## Computed band gaps for a set of crystals of space group R-3c

Listed below are 12 crystals of space group R-3c together with their band gaps, as calculated with PBE in VASP 6.6.1. The geometries used here come from an earlier relaxation with PBEsol. Unlike the other columns, the mean atomic mass is not calculated but read off from the formula.

| crystal | band gap (eV) | mean atomic mass (u) |
|---|---|---|
| In2S3 | 0.6 | 65 |
| LiOsO3 | 0.0 | 49 |
| Ni3C | 0.0 | 47 |
| Y2O3 | 4.5 | 45 |
| Fe3C | 0.0 | 45 |
| Ga2O3 | 2.7 | 37 |
| YAlO3 | 5.1 | 33 |
| Fe2O3 | 0.0 | 32 |
| Ti2O3 | 0.0 | 29 |
| FeF3 | 1.6 | 28 |
| CrF3 | 1.2 | 27 |
| CoCO3 | 0.3 | 24 |

A useful split is between the 3 crystals that contain carbon and the others. The mean band gap is 0.1 eV for the former and 1.7 eV for the latter. In this table, the band gap and the mean atomic mass show no clear relation to each other.